Listed here are 12 crystals of space group Pm-3n together with their longitudinal speed of sound and elastic constant C44. The calculations used PBEsol as implemented in Quantum ESPRESSO 7.5.

\begin{tabular}{lrr}
\hline
crystal & longitudinal speed of sound (km/s) & C44 (GPa) \\
\hline
V3Sn & 5.005 & 3.69 \\
Hf3Ge & 3.817 & 32.52 \\
AgMo3 & 5.633 & 37.80 \\
V3Au & 5.465 & 53.30 \\
PtMo3 & 5.642 & 61.48 \\
Al3Pt & 5.142 & 63.60 \\
Nb3Os & 5.635 & 70.33 \\
Nb3Sb & 5.753 & 76.81 \\
Nb3Ir & 5.722 & 82.93 \\
V3Co & 7.337 & 99.35 \\
V3Ir & 6.329 & 110.74 \\
AlMo3 & 6.867 & 112.01 \\
\hline
\end{tabular}

- The longitudinal speed of sound is highest for V3Co and lowest for Hf3Ge, at 7.337 km/s and 3.817 km/s respectively.
- On the whole, longitudinal speed of sound follows elastic constant C44: where the elastic constant C44 is higher, the longitudinal speed of sound tends to be higher.
- The trend does not hold for Al3Pt and AgMo3. Although the elastic constant C44 of Al3Pt is higher (63.60 GPa versus 37.80 GPa), its longitudinal speed of sound is lower (5.142 km/s versus 5.633 km/s).